Point defects in crystals that contain antimony: outward shift of the neighbours, maximum shift of a host atom and defect formation energy

For 8 point defects in crystals that contain antimony we calculated outward shift of the neighbours, maximum shift of a host atom and defect formation energy with MACE-MPA-0, using MACE, and collected the results in the table.

\begin{tabular}{lrrrrr}
\hline
crystal & crystal structure & defect & mean outward shift of neighbours (Å) & max. shift of a host atom (Å) & defect formation energy (eV) \\
\hline
Ga2InSbAs2 & P3m1 & Sb vacancy, cell of 23 atoms & -0.53 & 0.6 & 2.16 \\
GaInSbAs & R3m & In vacancy, cell of 27 atoms & -0.27 & 0.3 & 1.58 \\
InAlSb2 & P-4m2 & Al-on-In antisite, cell of 32 atoms & -0.13 & 0.1 & -0.04 \\
Ga3InSb4 & P-4m2 & Ga-on-In antisite, cell of 32 atoms & -0.13 & 0.1 & -0.08 \\
GeBiSbTe4 & – & Sb vacancy, sheet, cell of 27 atoms & -0.07 & 0.5 & 0.83 \\
InSb3Te6 & – & Te-on-Sb antisite (site 1 of 3), sheet, cell of 20 atoms & -0.02 & 0.2 & 0.71 \\
GaIn2Sb3 & P3m1 & In-on-Ga antisite, cell of 24 atoms & 0.12 & 0.1 & 0.01 \\
Al4Sb3As & P-43m & Sb-on-As antisite, cell of 32 atoms & 0.15 & 0.2 & 0.51 \\
\hline
\end{tabular}

The maximum shift of a host atom and the defect formation energy tend to rise together: a larger maximum shift of a host atom usually comes with a higher defect formation energy. Compare the Sb vacancy in GeBiSbTe4 with the In vacancy in GaInSbAs. With 0.5 Å, the Sb vacancy in GeBiSbTe4 has a larger maximum shift of a host atom than the In vacancy in GaInSbAs (0.3 Å), and still its defect formation energy of 0.83 eV is lower than that of the In vacancy in GaInSbAs, which is 1.58 eV. For the 3 crystals that contain arsenic, the mean maximum shift of a host atom is 0.4 Å. For all other crystals it is 0.2 Å.